Here we look at 8 crystals of space group Cmmm that contain carbon. Their density and mean nearest-neighbour distance, as listed below, are results of calculations with PET-OMat-S, performed in UPET.

| crystal | density (g/cm³) | mean nearest-neighbour distance (Å) |
|---|---|---|
| Nb8C5N | 7.6 | 2.186 |
| TiTa2NbC4 | 10.4 | 2.212 |
| Ti3CN2 | 5.2 | 2.133 |
| NbAl3C4 | 4.5 | 2.145 |
| Ti2Nb2CN3 | 6.6 | 2.156 |
| Ti8CN3 | 4.8 | 2.084 |
| Ti4CN3 | 5.2 | 2.128 |
| HfTa2NbC4 | 12.2 | 2.255 |

Broadly speaking, the density increases with the mean nearest-neighbour distance in this set, so that a larger mean nearest-neighbour distance generally means a higher density. The tendency does not hold for every pair. Compare NbAl3C4 and Ti4CN3: NbAl3C4 has the larger mean nearest-neighbour distance (2.145 Å against 2.128 Å), while its density is lower (4.5 g/cm³ against 5.2 g/cm³).